This table holds elastic constant C44, shear modulus and volume per atom of 11 crystals that contain tin, all worked out by calculation in UPET with PET-OMAD-S.

```
crystal     structure  C44 (GPa)  shear modulus (GPa)  volume per atom (Å³)
Mg2GeSnP4         I-4         37                 26.7                23.361
Cu4Ag2AuSn       P3m1         38                 27.7                15.304
CuAu2Sn3         R-3c         28                 25.0                21.178
GeSnSeS           R3m         38                 25.9                22.787
Si9Sn           I-4m2         50                 41.2                21.265
CdSnP2          I-42d         41                 30.2                25.048
SiSn            P-3m1         22                 22.1                26.462
Si2Ge3SnN8       R-3m        162                174.8                 9.914
SnSO            P2_13         25                 26.9                15.580
Rb2SnI6         Fm-3m          8                  5.7                41.666
MgSnTeSe          R3m         31                 23.8                25.993
```

Of the crystals listed, Si2Ge3SnN8 has the highest shear modulus (174.8 GPa). The lowest belongs to Rb2SnI6 (5.7 GPa). As a rule, though with exceptions, a crystal with a higher shear modulus here also has a higher elastic constant C44. SnSO and GeSnSeS are an exception. The shear modulus of SnSO, 26.9 GPa, exceeds that of GeSnSeS, 25.9 GPa, yet the elastic constant C44 of SnSO is lower: 25 GPa against 38 GPa. Among the crystals, the 3 that contain silicon average 79.4 GPa in shear modulus. The others average 24.0 GPa.